### Band gaps of crystals of space group I-42d that contain phosphorus

For 6 crystals of space group I-42d that contain phosphorus, the band gaps were obtained from r2SCAN calculations carried out in the unnamed code, and the results are compiled below. The geometries used here were obtained from an earlier relaxation with PBEsol. The values of the mean atomic mass are derived from the composition alone and are not results of the calculations.

```
crystal  band gap (eV)  mean atomic mass (u)
CuSnP2             0.0                  61.1
CdSnP2             0.8                  73.3
BeSnP2             1.1                  47.4
ZnSnP2             1.3                  61.5
Ga2AsP             1.7                  61.3
MgSnP2             1.8                  51.2
```

With 1.8 eV, the band gap of MgSnP2 is the largest in the set. The smallest band gap, 0.0 eV, is calculated for CuSnP2. For the crystals considered here, mean atomic mass and band gap vary largely independently of each other. A close match in mean atomic mass between CuSnP2 (61.1 u) and ZnSnP2 (61.5 u) is not reflected in the band gap, which amounts to 0.0 eV and 1.3 eV, respectively.